Shear modulus and mean nearest-neighbour distance of crystals that contain lithium

We now look at 14 crystals that contain lithium. Their shear modulus and mean nearest-neighbour distance, as given below, come from SevenNet-l3i5 calculations carried out in SevenNet 0.13.0.

| crystal | shear modulus (GPa) | mean nearest-neighbour distance (Å) |
|---|---|---|
| Li12AgHg3 (Pm-3m) | 6.95 | 2.8111 |
| LiMg2Au (R-3m) | 10.75 | 2.7479 |
| Li4Mg2SnPb (R-3m) | 10.92 | 2.8939 |
| Li2Lu (cubic Laves) | 13.21 | 3.0294 |
| Li2VSeS (Cmm2) | 17.26 | 2.4458 |
| LiInO2 (Cmmm) | 18.76 | 2.0209 |
| CaLi2ZrS4 (Pc) | 20.74 | 2.5757 |
| LiFeS2O8 (C2/m) | 22.80 | 1.5613 |
| LiMn4CuS8 (F-43m) | 23.55 | 2.3017 |
| NaLi2F3 (P2_1/m) | 27.24 | 2.0587 |
| Li2GaInO4 (C222_1) | 28.94 | 1.9244 |
| Li2SbAsO6 (R3) | 32.03 | 1.9290 |
| BaSrLiReO6 (F-43m) | 42.60 | 2.1219 |
| K2NaLiTa4O12 (Amm2) | 82.19 | 2.0724 |

For the shear modulus, the two extremes are K2NaLiTa4O12, at 82.19 GPa, and Li12AgHg3, at 6.95 GPa. There is a general tendency for the mean nearest-neighbour distance to be smaller in crystals whose shear modulus is higher. An exception appears with BaSrLiReO6 and LiFeS2O8. The mean nearest-neighbour distance of BaSrLiReO6 is larger (2.1219 Å, against 1.5613 Å for LiFeS2O8), even though BaSrLiReO6 has the higher shear modulus (42.60 GPa, against 22.80 GPa). LiMn4CuS8 and LiInO2 form a further exception. The shear modulus of LiMn4CuS8 is higher (23.55 GPa against 18.76 GPa for LiInO2), while the mean nearest-neighbour distance of LiMn4CuS8 is larger, with 2.3017 Å against 2.0209 Å. The 6 crystals that contain oxygen have a mean shear modulus of 37.89 GPa, while the others have a mean of 16.33 GPa.